For this screening we calculated the densities of states near the Fermi level of 9 crystals that contain niobium using vdW-DF-C09 as implemented in SIESTA, and the results are collected in the table. The geometries used here come from an earlier relaxation with PBEsol. The column with the mean atomic mass needs no calculation, since it follows from the chemical formula.

\begin{tabular}{lrr}
\hline
crystal & mean atomic mass (u) & DOS within 0.2 eV of the Fermi level (states/eV per atom) \\
\hline
TaNb (P2\_1/m) & 136.93 & 1.3 \\
Nb3AlRu2 (P4/mmm) & 84.64 & 0.8 \\
TaNbCr4 (F-43m) & 80.31 & 1.0 \\
KLaHfNbO6 (F-43m) & 54.54 & 0.3 \\
NbB (Cmcm) & 51.86 & 0.2 \\
KLaZrNbO6 (F-43m) & 45.81 & 0.2 \\
Sr2ZrNbO6 (P4/m) & 45.54 & 0.3 \\
TaNbSi3C5 (P3m1) & 41.82 & 0.4 \\
KLaTiNbO6 (F-43m) & 41.48 & 0.2 \\
\hline
\end{tabular}

Sorting the table by mean atomic mass shows that the density of states near the Fermi level mostly increases along with it, in the sense that a higher mean atomic mass tends to go with a higher density of states near the Fermi level. An exception to this trend shows up with NbB and TaNbSi3C5. Although NbB has the higher mean atomic mass of the two (51.86 u against 41.82 u), its density of states near the Fermi level is lower, at 0.2 states/eV per atom against 0.4 states/eV per atom. Splitting the table helps here: crystals that contain tantalum (3 of them) average 0.9 states/eV per atom in density of states near the Fermi level, the remaining ones 0.3 states/eV per atom. Not every crystal here is known to be makeable. Calculations of this kind can't settle that, and some exist only on paper.